Below are the Grüneisen parameter, Young's modulus and transverse speed of sound of 7 crystals that contain scandium. The values come from PBEsol calculations done in VASP 6.6.1, not from measurement.

\begin{tabular}{lrrrr}
\hline
crystal & structure & Grüneisen parameter at 300 K & Young's modulus (GPa) & transverse speed of sound (km/s) \\
\hline
Sc2AlN3 & I4/mmm & 2.3 & 397.68 & 6.27 \\
ScAlInN3 & P3m1 & 1.9 & 318.24 & 4.64 \\
YSc2N3 & P-3m1 & 1.8 & 350.94 & 5.40 \\
YScPt2Sb2 & P-4m2 & 1.8 & 145.68 & 2.42 \\
Sc4Cu3Ag & Im-3m & 1.7 & 104.66 & 2.63 \\
ScAgSn & half-Heusler & 1.7 & 103.22 & 2.41 \\
ScCd & CsCl type & 1.5 & 94.50 & 2.43 \\
\hline
\end{tabular}

As a rule, the Young's modulus tends to be higher where the Grüneisen parameter is larger. Against the tendency, the Young's modulus of ScAlInN3 is lower than that of YSc2N3 (318.24 GPa against 350.94 GPa), even though ScAlInN3 has the larger Grüneisen parameter (1.9 against 1.8). Averaged over the 3 crystals that contain nitrogen, the Grüneisen parameter is 2.0. For the rest it is 1.7.